**Survey of crystals of space group I-4: transverse speed of sound, elastic constant C12 and elastic constant C11**

For 15 crystals of space group I-4, the transverse speed of sound, elastic constant C12 and elastic constant C11 were calculated with PET-OMAD-S, using UPET 0.3.1. The table collects the results.

```
crystal,transverse speed of sound (km/s),C12 (GPa),C11 (GPa)
BPO4,4.68,-38.5,143.79
AlPO4,3.23,-25.9,62.75
SiGeO4,3.05,-16.8,68.73
GaPO4,2.71,-9.1,56.41
ZrSnS4,1.37,2.9,17.77
HfSnSe4,1.14,3.6,19.64
ZrSnSe4,0.93,8.3,13.79
Ga2CdTe4,1.75,18.1,42.25
Tl2CdTe4,1.40,18.8,35.59
Zn2SiSnSb4,2.15,40.0,72.86
ZnAg2GeTe4,1.65,40.3,61.39
ZnHgSiSe4,1.84,43.4,64.61
ZnCuAgSiSe4,2.05,55.5,84.33
ZnCuAgSiS4,2.54,67.1,102.41
Cu2GeSnP4,2.07,78.3,97.06
```

- In general, the transverse speed of sound is higher where the elastic constant C11 is higher, though not in every case.
- Cu2GeSnP4 and AlPO4 go against the tendency. With 97.06 GPa against 62.75 GPa, the elastic constant C11 of Cu2GeSnP4 is higher, while its transverse speed of sound, 2.07 km/s, is lower than that of AlPO4, 3.23 km/s.
- The elastic constant C11 ranges from 13.79 GPa for ZrSnSe4 to 143.79 GPa for BPO4.